For 9 films that contain tin, the minimum direct gap and electron affinity are given in the following table. The values were obtained from calculations with HSE06@PBE in GPAW 26.7.0. Before these calculations, the crystal structures had been relaxed with PBEsol.

```
crystal         crystal structure                     film  minimum direct gap (eV)  electron affinity (eV)
SnPbSeS(11-20)                R3m                    6.3 Å                      1.1                    3.84
SnPbSe2(11-20)               R-3m                    8.5 Å                      1.3                    3.55
Sn3PbO8(010)                 Cmmm                   10.3 Å                      1.5                    7.03
Sn2TeS(010)                    Cm                    4.3 Å                      1.8                    3.50
GeSnSeS(11-20)                R3m                    4.0 Å                      1.9                    3.61
MgCdSnO4(010)                   –  10 Å, Mg at the surface                      2.7                    5.04
SrSnO2(010)                P2_1/m                    8.9 Å                      3.1                    1.73
SnO2(110)                I4_1/amd                    7.1 Å                      3.2                    4.98
HfSnO4(010)                  Cmmm                   13.7 Å                      3.7                    5.06
```

If the minimum direct gap and the electron affinity of the crystals are compared, no clear pattern is found. The largest electron affinity in the table is found for Sn3PbO8(010) (7.03 eV), and the smallest electron affinity for SrSnO2(010) (1.73 eV).